# Crystals of space group C2/m: refractive indices

The refractive indices listed here for 12 crystals of space group C2/m are calculated values. We obtained them with PBE+D3(BJ) in VASP. Unlike the other columns, the mean atomic mass does not come from the calculations but from the formula of each crystal.

```json
[
  {"crystal": "CaMgH4O4", "long-wavelength refractive index": 1.648, "mean atomic mass (u)": 13.24},
  {"crystal": "MgZnCl4", "long-wavelength refractive index": 1.793, "mean atomic mass (u)": 38.58},
  {"crystal": "BiCl3", "long-wavelength refractive index": 1.978, "mean atomic mass (u)": 78.83},
  {"crystal": "BiBr3", "long-wavelength refractive index": 2.197, "mean atomic mass (u)": 112.17},
  {"crystal": "NbS2Br2", "long-wavelength refractive index": 2.446, "mean atomic mass (u)": 63.37},
  {"crystal": "GaCl3", "long-wavelength refractive index": 1.870, "mean atomic mass (u)": 44.02},
  {"crystal": "TeO3", "long-wavelength refractive index": 1.924, "mean atomic mass (u)": 43.90},
  {"crystal": "BiI3", "long-wavelength refractive index": 2.556, "mean atomic mass (u)": 147.42},
  {"crystal": "MgZnH4O4", "long-wavelength refractive index": 1.732, "mean atomic mass (u)": 15.77},
  {"crystal": "CdHgCl4", "long-wavelength refractive index": 1.961, "mean atomic mass (u)": 75.80},
  {"crystal": "PtSnS4", "long-wavelength refractive index": 3.328, "mean atomic mass (u)": 73.67},
  {"crystal": "InAgCl4", "long-wavelength refractive index": 1.899, "mean atomic mass (u)": 60.75}
]
```

PtSnS4 has the highest refractive index in the table, at 3.328. The lowest refractive index belongs to CaMgH4O4, at 1.648. Across the table, a higher refractive index tends to go with a higher mean atomic mass.

PtSnS4 and BiBr3 are an example where the tendency fails: the refractive index of PtSnS4 is higher (3.328 against 2.197), and still its mean atomic mass, 73.67 u, is lower than the 112.17 u found for BiBr3. Compare NbS2Br2 with BiCl3 as well: NbS2Br2 has the higher refractive index of the two, 2.446 against 1.978, and still its mean atomic mass, 63.37 u, is lower than the 78.83 u found for BiCl3.